# Computed formation energy, density of states near the Fermi level and mean nearest-neighbour distance for crystals that contain lithium

The table lists the formation energy, density of states near the Fermi level and mean nearest-neighbour distance of 15 crystals that contain lithium, calculated with PBE in GPAW.

```
crystal     structure  formation energy (eV/atom)  DOS within 0.2 eV of the Fermi level (states/eV per atom)  mean nearest-neighbour distance (Å)
LiHgSn       P6_3/mmc                      −0.164                                                       0.49                               3.0060
Li3AuBr4       I4/mmm                      −1.174                                                       0.09                               2.7461
Cs2LiGaI6      P4/mmm                      −1.111                                                       0.26                               3.1001
Li2CuP        Heusler                      −0.310                                                       0.29                               2.5446
Li2ScVRh4        R-3m                      −0.492                                                       0.61                               2.5446
LiMnAs         P4/nmm                      −0.464                                                       0.46                               2.5168
Ca2Li2SbAs       Pmm2                      −0.838                                                       0.19                               2.7552
LiAg             R-3m                      −0.165                                                       0.33                               2.8121
LiPb        CsCl type                      −0.285                                                       0.36                               3.0847
LiZn3        P6_3/mmc                      −0.159                                                       0.26                               2.6982
LiNiP          P4/nmm                      −0.615                                                       0.71                               2.3719
CaLi4CdGe2       R-3m                      −0.315                                                       0.24                               2.7386
LiAu        CsCl type                      −0.548                                                       0.24                               2.7164
Li2MgPb       Heusler                      −0.274                                                       0.26                               2.9549
Li2CuS2         P-4m2                      −0.813                                                       0.60                               2.3809
```

In this set, the formation energy did not follow the density of states near the Fermi level in any clear way. Of all entries, LiZn3 gave the highest formation energy (−0.159 eV/atom) and Li3AuBr4 the lowest (−1.174 eV/atom).